For 13 crystals of space group P4mm that contain iridium, the formation energy and lattice parameter a were calculated at the r2SCAN level using VASP 6.6.1. The results are collected in the following table.

```
crystal     formation energy (eV/atom)  a (Å)
Al2CuIr                         -0.467   3.21
Al5Ni3CuIr                      -0.679   2.91
Al3NiPtIr                       -0.914   2.94
CuIrMo2                          0.144   3.20
Pd3IrSi4                        -0.497   3.35
NiAgIr2                          0.179   2.73
TiIrRuW                         -0.230   3.05
TiAlIrRu                        -1.014   3.06
NiIrSi2                         -0.475   3.22
TiIr3Ru3Mo                      -0.355   3.86
IrRuSiGe                        -0.279   2.90
VIrRuGe                         -0.254   2.86
Al3NiRhIr                       -0.967   2.97
```

Plotting the lattice parameter a against the formation energy for these entries gives no recognizable trend. For the 3 entries that contain titanium, the lattice parameter a averages 3.32 Å. For all other entries it averages 3.03 Å.